Crystals that contain oxygen: mean nearest-neighbour distance and formation energy

The mean nearest-neighbour distance and formation energy of 11 crystals that contain oxygen were computed with PBE in VASP 6.6.1. The table collects the results. Unlike the other columns, the mean atomic mass comes from the formula, not from the calculations.

| crystal | structure | mean nearest-neighbour distance (Å) | mean atomic mass (u) | formation energy (eV/atom) |
|---|---|---|---|---|
| Li3AuO2 | R-3c | 1.96 | 41.6 | -1.31 |
| GaFe3O6 | R3 | 1.94 | 33.3 | -1.38 |
| MnGeO3 | R3c | 1.94 | 35.1 | -1.46 |
| MgZn5O6 | P-4m2 | 2.00 | 37.3 | -1.63 |
| VMnO4 | P2_1/c | 1.89 | 28.3 | -2.04 |
| ScTaSn2O6 | P4/mmm | 2.15 | 55.9 | -2.24 |
| NdFeO3 | cubic perovskite | 2.07 | 49.6 | -2.27 |
| BaZrO2 | R3m | 2.18 | 65.1 | -2.28 |
| NaLiNb2O6 | Cmmm | 2.08 | 31.2 | -2.52 |
| BaHfAl2O6 | R3 | 2.00 | 46.6 | -2.97 |
| ZrHfTiNbO8 | P2 | 2.01 | 44.9 | -3.13 |

There is a tendency for the mean atomic mass to increase with the mean nearest-neighbour distance. The tendency does not hold for NaLiNb2O6 and Li3AuO2. Although the mean nearest-neighbour distance of NaLiNb2O6 is larger (2.08 Å against 1.96 Å), its mean atomic mass is lower (31.2 u against 41.6 u). NdFeO3 and NaLiNb2O6 have nearly the same mean nearest-neighbour distance, 2.07 Å and 2.08 Å. Their mean atomic masses differ clearly, 49.6 u against 31.2 u.